# Results for crystals of space group R-3 that contain selenium: formation energy, density and volume per atom

Listed in the table are the formation energy, density and volume per atom of 8 crystals of space group R-3 that contain selenium, computed with PBE using the GPAW code. The mean atomic mass in the table is not a calculated result. It follows directly from the chemical formula.

| crystal | formation energy (eV/atom) | mean atomic mass (u) | density (g/cm³) | volume per atom (Å³) |
|---|---|---|---|---|
| Cr2Se3 | -0.532 | 68.18 | 5.5 | 20.47 |
| Ni5CuSe6 | -0.207 | 69.24 | 7.3 | 15.78 |
| ScNbSe3 | -1.201 | 74.96 | 5.5 | 22.46 |
| FeCo3Se8 | -0.291 | 72.03 | 7.2 | 16.55 |
| Fe5CuSe6 | -0.087 | 68.05 | 7.0 | 16.09 |
| Mn5CuSe6 | -0.290 | 67.67 | 6.0 | 18.62 |
| MgTiSe3 | -1.084 | 61.82 | 4.5 | 22.57 |
| AlGaSe3 | -0.597 | 66.72 | 5.1 | 21.71 |

Of all the crystals in the table, MgTiSe3 has the largest volume per atom, at 22.57 Å³, and Ni5CuSe6 the smallest volume per atom, at 15.78 Å³. As a rule, though not without exceptions, the crystals whose volume per atom is larger have a lower density. Not every pair follows this pattern. Compare ScNbSe3 and AlGaSe3: ScNbSe3 has the larger volume per atom, 22.46 Å³ to 21.71 Å³, and still its density, 5.5 g/cm³, is higher than the 5.1 g/cm³ of AlGaSe3. ScNbSe3 has the larger volume per atom, yet it is denser than AlGaSe3. The reason lies in the mass: the atoms of ScNbSe3 weigh 74.96 u on average, those of AlGaSe3 only 66.72 u. Since density is mean atomic mass over volume per atom, this difference in mass decides the comparison. As a rule, PBE gives slightly larger volumes than measurement does, and therefore slightly lower densities.